## Calculated band gaps of crystals that contain oxygen

The band gaps of 13 crystals that contain oxygen were computed with G0W0@PBE in VASP 6.6.1. The table collects the results. All structures were first relaxed with r2SCAN. Mean atomic masses are taken from the formulas, not from the calculations.

```
crystal,band gap (eV),mean atomic mass (u)
YO (rock salt),0.0,52
Nb2O5 (P2/m),2.7,38
BaTiO3 (P4mm),3.3,47
SrTiO3 (P4mm),3.4,37
Ba2HfTiO6 (P4mm),4.1,60
V2Cd2O7 (C2/m),4.3,40
ZrHf2TiO8 (Immm),4.3,52
ZrHf3O8 (Pm-3m),4.8,63
ZrO2 (Pca2_1),5.3,41
GaHO2 (Pnnm),5.5,26
ZrO2 (P4_2/nmc),5.6,41
Y2O3 (R-3c),5.9,45
YOF (P4/nmm),6.8,41
```

The mean atomic mass and the band gap show no clear relation in this table.